Films that contain lanthanum compared by band gap and electron affinity

The table lists band gap and electron affinity for 8 films that contain lanthanum. All values were calculated with WC in SIESTA 5.4.2. The structures were relaxed beforehand with PBEsol.

```
crystal,crystal structure,film,band gap (eV),electron affinity (eV)
LaTaN2O(110),Fmmm,5.6 Å,2.0,1.88
BaLa2HfO6(001),P2_1/c,4.4 Å,2.1,0.84
La2SO2(11-20),P-3m1,6.0 Å,2.3,1.37
La2ScInO6(010),P2_1/c,5.9 Å,2.9,2.34
Ba2LaNbO6(010),C2/m,12.1 Å,3.0,1.77
LaYO3(010),P2_1/m,5.6 Å,3.0,0.61
LaScO3(001),Pnma,11.3 Å,3.6,1.83
La2O3(0001),P-3m1,12.1 Å,4.0,1.42
```

La2O3(0001) has the largest band gap in the table, 4.0 eV. LaTaN2O(110) has the smallest band gap, 2.0 eV. Band gap and electron affinity show no clear relation in this table.